We calculate the surface energy, ionisation energy and minimum direct gap of 13 films that contain copper with r2SCAN, using GPAW, and collect the results in the table below.

| crystal | crystal structure | film | surface energy (J/m²) | ionisation energy (eV) | minimum direct gap (eV) |
|---|---|---|---|---|---|
| Cu2O(111) | Pn-3m | 12.1 Å | 1.0 | 4.773 | 0.663 |
| ScCuTe2(11-20) | P3m1 | 6.4 Å | 0.5 | 5.034 | 0.856 |
| Al2CuAsSe2(100) | I-4m2 | 3.9 Å | 0.5 | 4.897 | 1.210 |
| Cu2SnS3(010) | Cc | 5.8 Å | 0.5 | 5.049 | 0.549 |
| NaCuSe(100) | P4/nmm | 8.1 Å | 0.5 | 3.502 | 0.665 |
| CuInS2(110) | I-42d | 3.9 Å | 0.4 | 5.572 | 1.744 |
| InCuSeS(010) | Cc | 4.0 Å | 0.4 | 5.587 | 1.782 |
| GaCuSe2(110) | I-42d | 3.9 Å | 0.4 | 5.782 | 2.345 |
| InCuTe2(110) | I-42d | 8.9 Å | 0.4 | 4.863 | 1.024 |
| Cu2GeTeS2(100) | Imm2 | 3.9 Å | 0.3 | 4.905 | 0.664 |
| GaCuTe2(110) | I-42d | 4.2 Å | 0.3 | 5.145 | 1.658 |
| Cu2GeSe3(100) | Imm2 | 4.0 Å | 0.3 | 4.893 | 0.812 |
| Cu2HgI4(101) | I-42m | 5.4 Å | 0.1 | 5.467 | 1.565 |

The minimum direct gap mostly increases along with the ionisation energy: a higher ionisation energy usually comes with a larger minimum direct gap. Compared with InCuTe2(110), Cu2SnS3(010) has a higher ionisation energy (5.049 eV against 4.863 eV) but a smaller minimum direct gap (0.549 eV against 1.024 eV), contrary to the trend. The largest minimum direct gap belongs to GaCuSe2(110), with 2.345 eV. At the other end, the minimum direct gap of Cu2SnS3(010) is smallest, with 0.549 eV.